Crystals of three elements and their density, minimum optical phonon frequency and transverse speed of sound

We calculated the density, minimum optical phonon frequency and transverse speed of sound of 11 crystals of three elements with PET-OMAD-S, using UPET, and the results are collected in the table.

| crystal | structure | density (g/cm³) | min. optical phonon at Γ (cm⁻¹) | transverse speed of sound (km/s) |
|---|---|---|---|---|
| Ga5Bi3P2 | Imm2 | 6.55 | 28.19 | 1.94 |
| PbClF | P4/nmm | 7.29 | 45.32 | 1.64 |
| KIn6Cu4 | P-6m2 | 7.33 | 46.72 | 1.84 |
| In3Te2S | P-3m1 | 6.58 | 59.25 | 1.61 |
| LiGaC | P6_3/mmc | 4.00 | 74.63 | 3.37 |
| ScInN2 | Pna2_1 | 5.27 | 91.09 | 2.84 |
| NaFeAs | P4/nmm | 4.96 | 132.11 | 2.50 |
| TiNb2Si6 | C222 | 5.22 | 132.80 | 4.63 |
| WSiGe | Cmmm | 11.13 | 136.31 | 3.71 |
| Zr3VC4 | Cmmm | 6.63 | 139.61 | 4.98 |
| ScGaN2 | R-3m | 5.76 | 147.01 | 4.11 |

The transverse speed of sound spans from 1.61 km/s for In3Te2S up to 4.98 km/s for Zr3VC4. On the whole, crystals with a higher transverse speed of sound also have a higher minimum optical phonon frequency, though the pattern is not without exceptions. Ga5Bi3P2 does not fit this tendency: its transverse speed of sound is higher than that of In3Te2S (1.94 km/s against 1.61 km/s), yet its minimum optical phonon frequency is lower (28.19 cm⁻¹ against 59.25 cm⁻¹). LiGaC and NaFeAs also fail to follow the pattern. The values 3.37 km/s and 2.50 km/s give LiGaC the higher transverse speed of sound, but LiGaC reaches a minimum optical phonon frequency of 74.63 cm⁻¹, which is lower than the 132.11 cm⁻¹ of NaFeAs. Grouping by whether they contain indium, we find a mean transverse speed of sound of 2.10 km/s for the 3 that do and 3.36 km/s for those that do not.